For 11 films that contain chlorine, electron affinity, band gap and ionisation energy were calculated with PBE in SIESTA 5.4.2 and are given in the table. The crystal structures had been relaxed with PBEsol beforehand.

| crystal | crystal structure | film | electron affinity (eV) | band gap (eV) | ionisation energy (eV) |
|---|---|---|---|---|---|
| Cs3Rb3IBr2Cl3(100) | Cmm2 | 8.7 Å | 0.59 | 4.059 | 4.65 |
| Ca2NCl(11-20) | R-3m | 10.9 Å | 0.73 | 1.608 | 2.34 |
| K5Br2Cl3(100) | Immm | 4.5 Å | 0.78 | 4.920 | 5.70 |
| Cs5Br4Cl(100) | I4/m | 22.6 Å | 0.82 | 4.340 | 5.16 |
| Rb4PCl(100) | Pmn2_1 | 10.7 Å | 0.84 | 0.169 | 1.01 |
| LaClO(100) | P4/nmm | 8.1 Å | 1.21 | 4.350 | 5.56 |
| KClO4(001) | Pnma | 7.3 Å | 1.38 | 5.909 | 7.29 |
| NaLi2Sc3N3Cl3(010) | Cm | 15.0 Å | 1.78 | 2.952 | 4.73 |
| BaCSNCl(010) | P2_1/m | 4.6 Å | 2.08 | 4.334 | 6.41 |
| Na3Li3I2Cl4(110) | P2/m | 3.5 Å | 2.12 | 4.006 | 6.12 |
| Si3Cl(111) | – | 9 Å, H-capped, Cl at the surface | 4.54 | 0.939 | 5.48 |

- Of the crystals listed, KClO4(001) had the largest band gap, 5.909 eV, and Rb4PCl(100) the smallest band gap, 0.169 eV.
- A tendency showed between band gap and ionisation energy: the two mostly rose together.
- Cs3Rb3IBr2Cl3(100) and Si3Cl(111) did not fit the tendency. Cs3Rb3IBr2Cl3(100) had the larger band gap, 4.059 eV against 0.939 eV, and still the lower ionisation energy, 4.65 eV against 5.48 eV.